### Crystals of space group Pnma: lattice parameter b and mean nearest-neighbour distance

The 11 crystals of space group Pnma in the following table are characterised by their lattice parameter b and mean nearest-neighbour distance, each value being the result of a calculation with AM05 in SIESTA 5.4.2.

```
crystal  b (Å)  mean nearest-neighbour distance (Å)
BaCl2     4.76                                3.112
SrCl2     4.56                                2.966
PbCl2     4.56                                2.889
SnCl2     4.40                                2.755
PdSn      4.00                                2.679
PbF2      3.91                                2.469
PtSi      3.59                                2.434
PdGe      3.47                                2.502
TiTaSi    3.42                                2.564
PdSi      3.41                                2.437
NiSi      3.32                                2.273
```

Comparing the mean nearest-neighbour distance with the lattice parameter b, one finds that the two mostly rise together, a larger mean nearest-neighbour distance going with a larger lattice parameter b in most of the table. The tendency does not hold everywhere. Compared with PbF2, TiTaSi has the larger mean nearest-neighbour distance (2.564 Å against 2.469 Å) but a lattice parameter b that is smaller, 3.42 Å against 3.91 Å.